For each of 7 crystals of space group P3m1, the table gives the bulk modulus, formation energy, density and elastic constant C13 as calculated with MACE-MPA-0 in MACE.

| crystal | bulk modulus (GPa) | formation energy (eV/atom) | density (g/cm³) | C13 (GPa) |
|---|---|---|---|---|
| BaAlCdSi2 | 44 | -0.15 | 4.2 | 31 |
| Si3Sn2C3 | 94 | 0.48 | 4.5 | 61 |
| Al3NiPt4 | 173 | -0.62 | 13.1 | 139 |
| NiPdRuSi6 | 150 | -0.29 | 5.3 | 148 |
| TaSiN2 | 219 | -0.73 | 8.8 | 163 |
| HfTaNbC3 | 331 | -0.77 | 11.6 | 210 |
| CrMoCN | 347 | -0.21 | 7.8 | 259 |

Crystals with a higher elastic constant C13 mostly have a higher bulk modulus as well. Against this trend, NiPdRuSi6 has a bulk modulus of 150 GPa, which is lower than the 173 GPa of Al3NiPt4, although its elastic constant C13 of 148 GPa is higher than the 139 GPa of Al3NiPt4. Averaged over the 4 crystals that contain silicon, the bulk modulus is 127 GPa. For the rest it is 284 GPa.